# Ionisation energy and band gap of sheets that contain sulfur

Each row of the table is one of 8 sheets that contain sulfur, and the columns give its ionisation energy and band gap. The numbers were calculated in CP2K with PBE. The crystal structures were relaxed beforehand with a different method, r2SCAN+D3(BJ).

| crystal | form | ionisation energy (eV) | band gap (eV) |
|---|---|---|---|
| HfSn3S8 | 2 layers | 6.871 | 0.83 |
| Hf2TiS6 | 2 layers | 6.332 | 0.63 |
| HfTiS4 | single layer | 6.262 | 0.60 |
| HfSeS | single layer | 6.080 | 0.94 |
| Hf3Se5S | 2 layers | 5.837 | 0.76 |
| WMoS4 | single layer | 5.835 | 1.71 |
| W2MoS6 | single layer | 5.650 | 1.66 |
| WMoSe2S2 | single layer | 5.496 | 1.62 |

Of the crystals listed, HfSn3S8 has the highest ionisation energy (6.871 eV) and WMoSe2S2 the lowest (5.496 eV). Across the table, a higher ionisation energy tends to go with a smaller band gap.

HfSn3S8 and HfTiS4 go against this tendency. HfSn3S8 has the higher ionisation energy of the two (6.871 eV against 6.262 eV), yet its band gap (0.83 eV) is larger than that of HfTiS4 (0.60 eV). If you separate the 3 crystals that contain molybdenum from the others, their mean ionisation energy is 5.660 eV, against 6.276 eV for the remainder. A nearly equal ionisation energy does not mean a similar band gap. Hf3Se5S has 5.837 eV and 0.76 eV, WMoS4 has 5.835 eV and 1.71 eV.